### Films with (100) faces: electron affinity and minimum direct gap

This table records the electron affinity and minimum direct gap obtained for 10 films with (100) faces. All values were calculated with PBE in VASP 6.6.1. The geometries had been relaxed with a different method, r2SCAN, prior to these calculations.

```
crystal        crystal structure              film  electron affinity (eV)  minimum direct gap (eV)
ZrO2(100)               P4_2/nmc             5.4 Å                     2.2                      2.6
SnPb2Se3(100)               Immm             4.3 Å                     3.3                      1.6
SiGe2(100)                  C2/m  11.9 Å, H-capped                     3.4                      1.0
SiSn(100)                   Imm2   8.4 Å, H-capped                     3.4                      1.1
GaAlN2(100)                P-4m2             7.9 Å                     3.6                      2.2
MgHg2Te3(100)              I-4m2             6.9 Å                     4.0                      1.0
AlIn2As3(100)              I-4m2            10.5 Å                     4.1                      0.9
In3SbAsP(100)               Imm2             6.5 Å                     4.4                      0.6
GeO2(100)                   Pbcn             4.3 Å                     5.8                      2.3
MgSb2O6(100)            P4_2/mnm             9.4 Å                     6.3                      1.9
```

Comparing electron affinity with minimum direct gap for these crystals gave no clear tendency in either direction. Of the entries, 3 contain oxygen. Their mean minimum direct gap was 2.3 eV, compared with 1.2 eV for the others.